For 10 point defects in crystals that contain nitrogen, density of states near the Fermi level and distance to the site's neighbours were calculated with VASP at the PBE level, and the results are collected below.

| crystal | crystal structure | defect | DOS within 0.4 eV of the Fermi level (states/eV per atom) | mean distance to neighbours (Å) |
|---|---|---|---|---|
| AlIn3P2N2 | Cmm2 | 8.33% Hg | 0.14 | 2.4728 |
| Hf4C3N | R-3m | 6.25% Zr | 0.15 | 2.3433 |
| Zr2HfN3 | P-3m1 | 12.5% Na | 0.30 | 2.3534 |
| Zr3HfN4 | Pmmm | 16.7% Bi | 0.32 | 2.4234 |
| Ti2CN | P4/mmm | V-doped, cell of 32 atoms | 0.33 | 2.1282 |
| Ti3CN2 | P-3m1 | 12.5% P | 0.39 | 2.3157 |
| Zr2AlN | P6_3/mmc | 12.5% O | 0.40 | 2.3031 |
| Ti6NbN7 | R-3m | 14.3% C | 0.42 | 2.1531 |
| MoN | P6_3/mmc | 6.25% W | 0.44 | 2.2052 |
| Ta3CN2 | R32 | B-doped, cell of 24 atoms | 0.54 | 2.2673 |

Among these crystals, AlIn3P2N2 with 8.33% Hg has the largest distance to the site's neighbours (2.4728 Å) and V-doped Ti2CN the smallest (2.1282 Å). As a rule, a higher density of states near the Fermi level goes along with a smaller distance to the site's neighbours in this table. For B-doped Ta3CN2 and V-doped Ti2CN, things go the other way: B-doped Ta3CN2 leads in density of states near the Fermi level with 0.54 states/eV per atom against 0.33 states/eV per atom, but its distance to the site's neighbours is larger, at 2.2673 Å compared with 2.1282 Å. Of the crystals listed, 3 contain titanium. Their mean distance to the site's neighbours is 2.1990 Å, while the remaining ones average 2.3384 Å.